The volume per atom, density and lattice parameter b below were calculated for 15 crystals of space group Cm that contain boron with LDA, using VASP.

```
crystal     volume per atom (Å³)  density (g/cm³)  b (Å)
Al3B3P2N4                   11.8             2.72   2.80
Al2B3P3N2                   11.6             2.96   3.00
AlBN2                        8.8             3.10   2.70
Al3B3As2N4                  13.6             3.24   2.87
AlB5N6                       6.5             3.53   2.61
AlGaB3P3N2                  11.8             3.53   3.01
Ga2B3P3N2                   11.8             4.11   3.02
Al3B3Sb2N4                  13.6             4.20   2.76
Al3B5As8                    16.9             4.50   3.52
Al2Ga3BN6                    9.9             5.01   3.03
GaB2AsN2                     9.8             5.48   3.02
B4SbAs3                     14.4             5.62   3.44
Al2In3BN6                   11.7             5.81   3.18
In3BN4                      12.5             6.82   3.32
Fe5Co3B4                     8.3             8.36   4.09
```

By and large, the crystals with the higher density are also those with the larger lattice parameter b. Compare AlB5N6 with Al2B3P3N2. With 3.53 g/cm³, AlB5N6 has the higher density (against 2.96 g/cm³), yet its lattice parameter b of 2.61 Å is smaller than the 3.00 Å of Al2B3P3N2. Another exception: Al2In3BN6 has a higher density than Al3B5As8 (5.81 g/cm³ against 4.50 g/cm³) and still a smaller lattice parameter b (3.18 Å against 3.52 Å). The largest lattice parameter b belongs to Fe5Co3B4 (4.09 Å), the smallest to AlB5N6 (2.61 Å).